The table lists the Young's modulus, maximum zone-centre phonon frequency without LO shift and elastic constant C33 of 11 crystals of four elements, calculated with MACE-MPA-0+D3(BJ) in MACE.

| crystal | structure | Young's modulus (GPa) | max. phonon at Γ, no LO shift (cm⁻¹) | C33 (GPa) |
|---|---|---|---|---|
| YSc2Al2N5 | R3m | 331.27 | 709 | 422.6 |
| AlInCu2O4 | P-3m1 | 115.30 | 732 | 416.1 |
| KLaHf2O6 | P4/mmm | 235.80 | 787 | 356.3 |
| Hf2AlPt2Sb | I-42d | 163.00 | 289 | 230.0 |
| TiPbSeO2 | P4/mmm | 140.59 | 346 | 176.3 |
| Ba2TaGaN4 | P4mm | 107.24 | 729 | 162.7 |
| GaBSbP | P3m1 | 103.49 | 447 | 155.4 |
| BaSrTeO | P4/mmm | 67.64 | 181 | 88.0 |
| Cs2HgS2O6 | R-3m | 20.36 | 825 | 34.8 |
| TiSnSeS3 | P3m1 | 53.16 | 354 | 32.6 |
| GaInTeSe | P-3m1 | 30.92 | 251 | 30.3 |

Values of the elastic constant C33 range from 30.3 GPa for GaInTeSe to 422.6 GPa for YSc2Al2N5. Crystals with a higher Young's modulus tend to have a higher elastic constant C33 as well, though not without exceptions. One departure from this is found for Hf2AlPt2Sb compared with AlInCu2O4. The Young's modulus is higher for Hf2AlPt2Sb (163.00 GPa against 115.30 GPa), but the elastic constant C33 is lower (230.0 GPa against 416.1 GPa). Averaged over the 3 crystals that contain aluminium, the elastic constant C33 is 356.2 GPa. For the remaining crystals the average is 129.6 GPa.